The table below lists the shear modulus, mean nearest-neighbour distance and formation energy of 12 crystals that contain antimony, calculated with SevenNet-l3i5+D3(BJ) in SevenNet 0.13.0. The column with the mean atomic mass was not calculated in the simulations but taken from the formula of each crystal.

```
crystal,structure,shear modulus (GPa),mean atomic mass (u),mean nearest-neighbour distance (Å),formation energy (eV/atom)
HgSbAsO6,P312,36.1,55,1.947,-1.144
Sc3SbO6,R3,54.2,35,2.094,-2.967
Ga5SbAs2P2,Imm2,29.7,68,2.428,-0.282
Al2GaInSbAs3,Cm,24.5,73,2.513,-0.238
AlGa2InSb4,Cm,15.9,96,2.662,-0.070
Sb2S3,R-3m,21.6,68,2.697,-0.357
GaIn2Sb3,Cc,13.7,111,2.709,-0.055
Sr2Ca2BiSbO,I4mm,20.8,86,2.770,-1.672
GaIn5Sb6,Cm,12.3,115,2.773,-0.040
Bi2Sb2TeSe3S2,Cm,15.1,109,2.785,-0.346
Bi5SbTe5Se4,Cm,15.5,141,2.952,-0.291
BiSb5Te7Se2,Cm,15.6,125,2.976,-0.185
```

On the whole, the mean atomic mass falls as the shear modulus rises: where the shear modulus is higher, the mean atomic mass is mostly lower. Bi5SbTe5Se4 and GaIn2Sb3 go against this tendency. The shear modulus is 15.5 GPa for Bi5SbTe5Se4 and 13.7 GPa for GaIn2Sb3, so it is higher for Bi5SbTe5Se4, but the mean atomic mass of Bi5SbTe5Se4 is higher: 141 u compared with 111 u.